**Calculated substitution energy and maximum gap near the Fermi level for point defects in crystals that contain cadmium**

The table below lists the substitution energy and maximum gap near the Fermi level of 15 point defects in crystals that contain cadmium, calculated with PBEsol in VASP.

```
crystal    crystal structure                      defect  substitution energy (eV)  max. gap near the Fermi level (eV)
MgCdSeS                  R3m  Br-doped, cell of 28 atoms                      0.87                               1.521
CdS                 wurtzite  Li-doped, cell of 36 atoms                      0.14                               1.267
MgCdTe2                P-4m2  Ag-doped, cell of 32 atoms                      2.26                               1.230
Mg3CdO4                 Amm2  Ag-doped, cell of 32 atoms                      2.73                               1.096
ZnCd2Te3                P3m1  Li-doped, cell of 24 atoms                     −0.22                               0.919
CdCu2SiS4             Pmn2_1  Ge-doped, cell of 32 atoms                      0.91                               0.908
Cd2GeSnO6                 R3  In-doped, cell of 40 atoms                      2.30                               0.848
MgZnCdO3              P2_1/m  Ga-doped, cell of 24 atoms                     −0.11                               0.842
CdTe             zinc blende  As-doped, cell of 32 atoms                      1.35                               0.609
Cd4Te3Se               P-43m   P-doped, cell of 32 atoms                      1.70                               0.532
Cd3Se2S                   R3  As-doped, cell of 24 atoms                      2.15                               0.466
Cd4TeSe3                P3m1  Al-doped, cell of 32 atoms                      0.31                               0.409
Cd2HgS3                 P3m1  In-doped, cell of 36 atoms                     −0.40                               0.315
CdHgS2                  P3m1  Cl-doped, cell of 36 atoms                     −0.13                               0.252
CdHgSeS                  R3m  Bi-doped, cell of 28 atoms                      1.53                               0.230
```

I don't see a clear connection between the substitution energy and the maximum gap near the Fermi level in these results. The smallest maximum gap near the Fermi level belongs to Bi-doped CdHgSeS, at 0.230 eV. The largest belongs to Br-doped MgCdSeS, at 1.521 eV. For the 3 crystals that contain mercury, the average maximum gap near the Fermi level is 0.266 eV. For all the others it is 0.887 eV.